Table of maximum atomic spin moment and minimum optical phonon frequency for crystals of space group Cmmm

For 8 crystals of space group Cmmm, we calculated the maximum atomic spin moment and minimum optical phonon frequency with PBEsol, using the unnamed plane-wave code, and gathered the results in the table.

| crystal | max. spin moment of an atom (μB) | min. optical phonon at Γ (cm⁻¹) |
|---|---|---|
| VPO4 | 1.06 | 149.4 |
| CrIn2TeO8 | 1.71 | 89.3 |
| Hf2VWO8 | 1.69 | 68.8 |
| TiNbCr2O8 | 1.97 | −55.9 |
| VIrO4 | 0.57 | −64.0 |
| CuBiF4 | 0.08 | −82.5 |
| V3PbO8 | 0.64 | −137.2 |
| NbRuO4 | 0.23 | −184.8 |

Of all the crystals here, VPO4 has the highest minimum optical phonon frequency (149.4 cm⁻¹) and NbRuO4 the lowest (−184.8 cm⁻¹). There is a clear tendency here for a higher minimum optical phonon frequency to come with a larger maximum atomic spin moment. Not every crystal fits. VPO4 has a minimum optical phonon frequency of 149.4 cm⁻¹ and TiNbCr2O8 one of −55.9 cm⁻¹, so the minimum optical phonon frequency of VPO4 is higher. Yet the maximum atomic spin moment of VPO4 is smaller: 1.06 μB against 1.97 μB. In the table of phonon frequencies, a negative value marks an imaginary frequency. When one shows up, the crystal is not stable in this particular structure. Whether all of these crystals can be made remains an open question that calculations of this kind do not answer, and some exist only on paper.